The defect formation energy, outward shift of the neighbours and maximum shift of a host atom given here for 11 point defects in crystals that contain antimony came from PET-OMAD-S calculations run in UPET 0.3.1.

| crystal | crystal structure | defect | defect formation energy (eV) | mean outward shift of neighbours (Å) | max. shift of a host atom (Å) |
|---|---|---|---|---|---|
| Al4GaSb5 | Imm2 | Sb vacancy (next to 3 Al and 1 Ga), cell of 49 atoms | 3.1 | −0.55 | 0.734 |
| Ga2SbAs | P-4m2 | Sb vacancy, cell of 31 atoms | 2.2 | −0.49 | 0.691 |
| GaIn3Sb3P | Amm2 | P vacancy, cell of 31 atoms | 1.9 | −0.38 | 0.528 |
| SrCd2Sb2 | P-3m1 | Sb vacancy, cell of 29 atoms | 1.9 | −0.16 | 0.522 |
| In6SbAs5 | Pm | In vacancy (site 5 of 6), cell of 23 atoms | 3.2 | −0.25 | 0.399 |
| Ga3SbAsP | Imm2 | Ga vacancy (next to 2 As and 2 P), cell of 29 atoms | 3.0 | −0.26 | 0.371 |
| Ga4Sb3As | P-43m | Sb-on-Ga antisite, cell of 32 atoms | 1.3 | 0.20 | 0.222 |
| Nb6BiSb | Pm-3 | Bi vacancy, cell of 31 atoms | 3.4 | −0.07 | 0.074 |
| In6SbAs2P3 | P-4m2 | As-on-In antisite (site 1 of 3), cell of 24 atoms | 1.7 | −0.06 | 0.072 |
| AlIn2Sb2As | P3m1 | As-on-In antisite (next to 4 Sb), cell of 24 atoms | 0.9 | −0.04 | 0.044 |
| SnSb | rock salt | Sn vacancy, cell of 31 atoms | 1.3 | 0.03 | 0.029 |

In most pairs of crystals, the one with the larger outward shift of the neighbours had the smaller maximum shift of a host atom. The Sb vacancy in SrCd2Sb2 and the Ga vacancy in Ga3SbAsP did not fit this. The outward shift of the neighbours of the Sb vacancy in SrCd2Sb2 was larger (−0.16 Å against −0.26 Å), but its maximum shift of a host atom, 0.522 Å, was larger than the 0.371 Å of the Ga vacancy in Ga3SbAsP. Another exception was found for the Sb-on-Ga antisite in Ga4Sb3As, which had a larger outward shift of the neighbours than the As-on-In antisite in In6SbAs2P3 (0.20 Å and −0.06 Å) but a maximum shift of a host atom that was larger (0.222 Å and 0.072 Å). The 5 crystals that contain gallium averaged −0.30 Å in outward shift of the neighbours, while all other crystals averaged −0.09 Å. Of all entries, the Sb-on-Ga antisite in Ga4Sb3As had the largest outward shift of the neighbours, at 0.20 Å, and the Sb vacancy in Al4GaSb5 the smallest, at −0.55 Å. Only neutral defects were considered, and each energy assumes that atoms were exchanged with the pure elements.